**Volume per atom and density across crystals that contain nickel**

The rows hold 18 crystals that contain nickel. Their volume per atom and density are calculated values, obtained with SevenNet-0 in SevenNet 0.13.0. Mean atomic masses follow from the formulas. They are not results of the calculations.

```
crystal         structure  mean atomic mass (u)  volume per atom (Å³)  density (g/cm³)
Ni2CuO4            spinel                 34.99                10.117             5.74
Y2TiNiO6           P2_1/c                 38.04                11.485             5.50
CoNiB                Fmmm                 42.81                 8.733             8.14
TiNi            CsCl type                 53.28                13.546             6.53
MnFeNi               P3m1                 56.49                10.650             8.81
Co3NiSiSn            P3m1                 63.71                12.256             8.63
Ni3Sn2S2             R-3m                 68.23                16.681             6.79
Ni3Pd3Si2Ge           P-6                 69.35                13.076             8.81
Ni3Se4               C2/m                 70.28                16.868             6.92
MgMn3Ni8Sn4         Pm-3m                 70.84                14.041             8.38
HfNi5               F-43m                 78.66                12.348            10.58
Zr2Ni              I4/mcm                 80.38                18.564             7.19
YNiSb        half-Heusler                 89.79                21.482             6.94
MnCoNiPt             Pmmm                 91.91                12.486            12.22
In4Ni3Sn             P4mm                 94.26                18.594             8.42
Ni2AgAu              Pmm2                105.56                14.633            11.98
NiPtGe             P4/nmm                108.80                13.949            12.95
HfNiPb       half-Heusler                148.13                19.863            12.38
```

Sort the rows by mean atomic mass, and the volume per atom mostly rises along with it. MnCoNiPt and Ni3Sn2S2 go against this. MnCoNiPt has the higher mean atomic mass (91.91 u against 68.23 u) but the smaller volume per atom (12.486 Å³ against 16.681 Å³). The volume per atom of YNiSb is the largest here, at 21.482 Å³. That of CoNiB is the smallest, at 8.733 Å³. The crystals that contain cobalt, 3 of them, have a mean volume per atom of 11.158 Å³. For those that do not, it is 15.060 Å³.